# Computed band gap and volume per atom for a set of crystals that contain indium

The following table lists 11 crystals that contain indium together with their band gap and volume per atom, values that were obtained from PBE+U calculations carried out in SIESTA.

```json
[
  {"crystal": "InCuW2O8 (P2)", "band gap (eV)": 0.9, "volume per atom (Å³)": 12.25},
  {"crystal": "LiInW2O8 (P2)", "band gap (eV)": 2.8, "volume per atom (Å³)": 12.12},
  {"crystal": "Ga2InCuO4 (P-6m2)", "band gap (eV)": 0.0, "volume per atom (Å³)": 12.46},
  {"crystal": "Na2Li2VInO6 (Cm)", "band gap (eV)": 2.6, "volume per atom (Å³)": 15.11},
  {"crystal": "ScInCu2O4 (C2/m)", "band gap (eV)": 1.2, "volume per atom (Å³)": 13.88},
  {"crystal": "Na4VInO6 (Cm)", "band gap (eV)": 2.6, "volume per atom (Å³)": 15.73},
  {"crystal": "NaInW2O8 (P2)", "band gap (eV)": 2.7, "volume per atom (Å³)": 12.73},
  {"crystal": "Li4VInO6 (Cm)", "band gap (eV)": 2.6, "volume per atom (Å³)": 12.26},
  {"crystal": "InAgW2O8 (P2)", "band gap (eV)": 1.3, "volume per atom (Å³)": 13.02},
  {"crystal": "YV2InO8 (I-4)", "band gap (eV)": 2.0, "volume per atom (Å³)": 11.88},
  {"crystal": "NaLi3VInO6 (P1)", "band gap (eV)": 2.8, "volume per atom (Å³)": 12.90}
]
```

The mean band gap is 0.7 eV among the 3 crystals that contain copper and 2.4 eV among those that do not. No clear relation between the band gap and the volume per atom emerges from these results.